Poisson's ratio and volume per atom of crystals that contain barium

For this exercise I calculated the Poisson's ratio and volume per atom of 10 crystals that contain barium with LDA, running SIESTA, and collected the results in the table below. I did not calculate the mean atomic mass. It comes directly from the chemical formula.

| crystal | structure | Poisson's ratio | volume per atom (Å³) | mean atomic mass (u) |
|---|---|---|---|---|
| BaPbO3 | Imma | 0.371 | 15.62 | 78.51 |
| BaWO3 | cubic perovskite | 0.288 | 12.79 | 73.83 |
| BaCl2 | fluorite | 0.344 | 30.51 | 69.41 |
| Ba2ZrTaO6 | Fm-3m | 0.272 | 13.76 | 64.28 |
| BaSnO3 | cubic perovskite | 0.224 | 13.90 | 60.81 |
| Ba3SrF8 | Pm-3m | 0.329 | 17.65 | 54.30 |
| Ba2CaMoO6 | Fm-3m | 0.262 | 14.14 | 50.67 |
| BaLi2S2 | P-3m1 | 0.235 | 21.61 | 43.07 |
| BaSnSO6 | F-43m | 0.236 | 12.20 | 42.68 |
| BaCaLi2H6 | Fm-3m | 0.109 | 10.56 | 19.73 |

The Poisson's ratio ranges from 0.109 for BaCaLi2H6 up to 0.371 for BaPbO3. I see a tendency for Poisson's ratio and mean atomic mass to go up together, with some exceptions.

Among the exceptions I count Ba3SrF8 and Ba2ZrTaO6. Here the crystal with the higher Poisson's ratio, Ba3SrF8 (0.329 against 0.272), has the lower mean atomic mass (54.30 u against 64.28 u). Another pair that breaks the pattern is Ba2CaMoO6 and BaSnO3. Of the two, Ba2CaMoO6 has the higher Poisson's ratio (0.262 against 0.224), but its mean atomic mass of 50.67 u is lower than the 60.81 u found for BaSnO3.